**Computed volume per atom, bulk modulus and elastic constant C44 for a set of crystals of space group P3m1**

The table below lists the volume per atom, bulk modulus and elastic constant C44 of 11 crystals of space group P3m1. All values were calculated with PET-OMAD-S in UPET.

```
crystal      volume per atom (Å³)  bulk modulus (GPa)  C44 (GPa)
Al6AsPN4                    13.38                 121      29.77
Zn3CdS4                     20.52                  70      22.95
Zn3CdO4                     12.78                 129      24.94
Ga3In2AuAs6                 24.71                  61      13.75
Hg3SeS2                     26.45                  54      11.88
Zr2HfCN2                    11.96                 234     176.31
Zn3CdSe4                    23.76                  58      19.87
GaInBi2                     34.78                  36      12.75
Ti2VCN2                      9.15                 276     191.89
Al3Ga2BP6                   18.84                  87      38.46
ZrGeC2                      14.14                 148      28.68
```

The bulk modulus ranges from 36 GPa for GaInBi2 to 276 GPa for Ti2VCN2. In most cases, a higher bulk modulus goes together with a smaller volume per atom. Comparing Ga3In2AuAs6 with Zn3CdSe4 shows an exception. The bulk modulus of Ga3In2AuAs6 is higher (61 GPa against 58 GPa), while its volume per atom is larger (24.71 Å³ against 23.76 Å³). Of the crystals in the table, 3 contain carbon. Their mean bulk modulus is 219 GPa, while the remaining crystals average 77 GPa. For Zn3CdO4 129 GPa, Zn3CdS4 70 GPa, Zn3CdSe4 58 GPa, where a single element moves down its group, the bulk modulus goes down at each step.